## Computed ionisation energy, minimum direct gap and electron affinity of films that contain nitrogen

This table records the calculated ionisation energy, minimum direct gap and electron affinity for 13 films that contain nitrogen. All calculations were done with PBE in CP2K 2026.2. The geometries came from an earlier relaxation with PBEsol.

| crystal | crystal structure | film | ionisation energy (eV) | minimum direct gap (eV) | electron affinity (eV) |
|---|---|---|---|---|---|
| AlGa2N3(010) | Imm2 | 9.5 Å | 5.8 | 2.24 | 3.8 |
| Sc5AlN6(100) | C2/m | 6.6 Å | 3.3 | 0.43 | 2.8 |
| ScN(001) | rock salt | 4.5 Å | 3.3 | 0.47 | 2.8 |
| AlN(110) | rock salt | 10.0 Å | 4.5 | 1.11 | 3.4 |
| B2PN(11-20) | P3m1 | 7.2 Å | 4.9 | 1.22 | 3.9 |
| TaNO(001) | P2_1/c | 5.1 Å | 6.8 | 2.00 | 4.8 |
| AlIn3N4(11-20) | P3m1 | 3.4 Å | 5.6 | 1.50 | 4.2 |
| Ca2VN3(001) | C2/c | 17.2 Å | 4.5 | 1.59 | 3.0 |
| Sc3Al2N5(110) | I4/mmm | 8.7 Å | 3.6 | 0.92 | 2.7 |
| ScAlGaN3(11-20) | P3m1 | 9.7 Å | 4.5 | 1.95 | 2.6 |
| ScInN2(11-20) | P3m1 | 5.3 Å | 4.4 | 1.21 | 3.4 |
| Sc2AlGaN4(110) | P4/mmm | 8.7 Å | 3.7 | 0.49 | 3.3 |
| Li2ZrN2(10-11) | P-3m1 | 5.0 Å | 2.8 | 1.86 | 1.1 |

Across the table, the electron affinity was generally larger for crystals whose ionisation energy was higher. Comparing ScAlGaN3(11-20) with Sc2AlGaN4(110) went against the tendency: the ionisation energy of ScAlGaN3(11-20) was higher (4.5 eV against 3.7 eV), yet its electron affinity was smaller (2.6 eV against 3.3 eV). TaNO(001) gave the largest electron affinity of all the crystals listed (4.8 eV), and Li2ZrN2(10-11) gave the smallest electron affinity (1.1 eV).